**Density, band gap and volume per atom across crystals that contain oxygen**

The table below lists density, band gap and volume per atom for 10 crystals that contain oxygen, all calculated with PBEsol in VASP.

| crystal | structure | density (g/cm³) | band gap (eV) | volume per atom (Å³) |
|---|---|---|---|---|
| ScFeBi2O6 | P4/mmm | 8.493 | 0.00 | 12.02 |
| NaLaTaFeO6 | F-43m | 7.261 | 0.00 | 11.31 |
| BaSrHfTiO6 | Pmmm | 6.919 | 2.35 | 13.13 |
| Ag3NO4 | P-43n | 6.850 | 0.00 | 12.17 |
| NiO | zinc blende | 5.826 | 0.00 | 10.64 |
| Sr2ZrNbO6 | I4/m | 5.672 | 0.00 | 13.33 |
| K2BaSnO4 | C2/m | 4.784 | 1.63 | 17.28 |
| Sr2SO | P4/mmm | 4.135 | 2.08 | 22.42 |
| Na2SrV4O12 | P4/nbm | 3.161 | 2.97 | 14.64 |
| SiO2 | Pccn | 2.410 | 5.55 | 13.80 |

Roughly speaking, density runs against band gap: a larger band gap mostly goes with a lower density. BaSrHfTiO6 and Sr2ZrNbO6 don't fit this. The band gap of BaSrHfTiO6 is larger (2.35 eV vs. 0.00 eV), but its density of 6.919 g/cm³ is higher than the 5.672 g/cm³ of Sr2ZrNbO6.